This page collects calculated minimum direct gap, effective electron mass and effective hole mass for 11 crystals that contain sulfur. The calculations were carried out in VASP 6.6.1 at the LDA level. Prior to these calculations, the structures were relaxed with PBEsol. Unlike the other columns, the mean atomic mass follows directly from the formula.

```
crystal,structure,mean atomic mass (u),minimum direct gap (eV),electron mass (mₑ),hole mass (mₑ)
Mg2Sn2SeS3,Pm,57.65,0.543,0.298,0.299
GeSO3,P2_1/m,30.54,3.177,0.781,1.549
LiScS2,R-3m,29.00,2.268,0.524,0.480
MgAl2Se2S2,I4_1md,42.90,1.668,0.366,0.465
ZnSiCS,R3m,34.38,1.957,0.320,0.479
ZnH4SN2,P2_1,16.19,2.960,0.621,0.661
Cd4SnS6,Cc,69.16,0.953,0.148,0.474
Ba2Hf7S16,R-3,81.48,1.703,1.638,1.183
CaPbS2,R-3m,77.85,1.540,0.254,0.301
MgZnCd2S4,Pm,55.34,1.541,0.162,0.433
Y2GeS4,I-4m2,54.10,1.332,0.382,0.513
```

Of all crystals in the table, Mg2Sn2SeS3 has the smallest effective hole mass (0.299 mₑ) and GeSO3 the largest (1.549 mₑ). A tendency can be seen for the effective hole mass to be larger in crystals whose effective electron mass is larger. An exception is found for Mg2Sn2SeS3 and Cd4SnS6: the effective electron mass of Mg2Sn2SeS3 is larger (0.298 mₑ against 0.148 mₑ), yet its effective hole mass is smaller (0.299 mₑ against 0.474 mₑ).